**Results for crystals of space group P4/nmm: lattice parameter a and minimum optical phonon frequency**

The table gives lattice parameter a and minimum optical phonon frequency for 9 crystals of space group P4/nmm, calculated with r2SCAN+rVV10 in VASP 6.6.1. Unlike the other columns, mean atomic mass follows from the formula alone.

| crystal | mean atomic mass (u) | a (Å) | min. optical phonon at Γ (cm⁻¹) |
|---|---|---|---|
| SrO | 52 | 4.4082 | 129.1 |
| BaO | 77 | 4.6978 | 113.9 |
| SnSe | 99 | 5.0912 | 57.0 |
| PbS | 120 | 5.0711 | 57.7 |
| GeO | 44 | 3.5543 | 128.6 |
| HfSiTe | 111 | 3.6463 | 65.4 |
| HfSiSe | 95 | 3.5860 | 95.5 |
| CuSe | 71 | 3.7454 | 111.5 |
| HfSiS | 80 | 3.5173 | 104.5 |

On the whole, the mean atomic mass is lower where the minimum optical phonon frequency is higher. SrO goes against this. Its minimum optical phonon frequency is higher than that of GeO (129.1 cm⁻¹ against 128.6 cm⁻¹), yet its mean atomic mass is higher (52 u against 44 u). Taking the 3 crystals that contain oxygen, the minimum optical phonon frequency averages 123.9 cm⁻¹, against 81.9 cm⁻¹ for the remainder. HfSiS 104.5 cm⁻¹, HfSiSe 95.5 cm⁻¹, HfSiTe 65.4 cm⁻¹: with one element going down the group, the minimum optical phonon frequency decreases each time. SrO has the highest minimum optical phonon frequency in the table, at 129.1 cm⁻¹, and SnSe the lowest, at 57.0 cm⁻¹.